# Properties of point defects in crystals that contain silicon: maximum gap near the Fermi level and change in volume per atom

Listed here are 16 point defects in crystals that contain silicon together with their maximum gap near the Fermi level and change in volume per atom. All values were obtained from PBE calculations carried out in Quantum ESPRESSO.

| crystal | crystal structure | defect | max. gap near the Fermi level (eV) | change in volume (%) |
|---|---|---|---|---|
| SnSiO4 | P2 | 8.33% N | 1.70 | 0.56 |
| RuSi | P2_13 | 12.5% Re | 0.21 | 0.68 |
| Si5GeN8 | I-4 | B-doped, cell of 28 atoms | 3.57 | -2.55 |
| TiSiC2 | R3m | Bi-doped, cell of 28 atoms | 1.32 | 2.77 |
| Si3GeO8 | Pmmm | 12.5% Cl | 1.90 | 39.90 |
| Si5SnC6 | P3m1 | 16.7% N | 0.62 | -0.80 |
| SiC | P3m1 | 5% B | 1.17 | 1.10 |
| SiGe3O8 | P2/m | 6.25% N | 0.79 | 0.92 |
| MgSiO3 | Imm2 | B-doped, cell of 30 atoms | 4.24 | -0.93 |
| Si4Ge | R-3m | 4.17% As | 0.56 | 0.45 |
| Y2Si3N4O3 | P-42_1m | Ge-doped, cell of 48 atoms | 2.84 | 1.01 |
| Ti2Pt2SiGe | P-4m2 | P-doped, cell of 24 atoms | 0.87 | -0.67 |
| Si6GeC5 | P31m | Pb-doped, cell of 36 atoms | 1.17 | 3.08 |
| SiO2 | P6_322 | B-doped, cell of 36 atoms | 5.21 | -3.61 |
| Ge2SiN4 | Cc | In-doped, cell of 28 atoms | 2.04 | 3.24 |
| Si3N4 | I-43d | 12.5% O | 3.05 | 1.86 |

Of the crystals listed, Si3GeO8 with 12.5% Cl has the largest change in volume per atom, at 39.90 %, and B-doped SiO2 has the smallest, at -3.61 %. Knowing the change in volume per atom of a crystal in this table gives little indication of its maximum gap near the Fermi level.